### The band gap, effective hole mass and refractive index of crystals of three elements

My calculations with LDA in Quantum ESPRESSO gave the band gap, effective hole mass and refractive index of the 8 crystals of three elements shown in the table. All structures were taken from an earlier relaxation with PBEsol.

```
crystal	structure	band gap (eV)	hole mass (mₑ)	long-wavelength refractive index
Al4AsP3	I-42m	1.28	0.31	3.0
Al4AsP3	P-4m2	1.26	0.32	3.0
Ga3AlN4	P-43m	2.40	0.48	2.3
GaAl3N4	P-43m	3.34	0.63	2.2
Li9P2N	R-3m	0.94	0.93	2.4
La2SeO2	P-3m1	2.27	0.94	2.4
SiGeO4	Cmmm	3.04	1.26	2.0
LiAlO2	P4_12_12	4.63	2.47	1.7
```

In general I found that a larger band gap goes together with a lower refractive index, but not in every case. I noticed at least one case that does not fit. With 1.28 eV, the band gap of Al4AsP3 (I-42m) is larger than the 0.94 eV of Li9P2N, but the refractive index of Al4AsP3 (I-42m) is higher, at 3.0 against 2.4. For the 3 crystals that contain phosphorus, I got a mean refractive index of 2.8, compared with 2.1 for all other crystals in the table.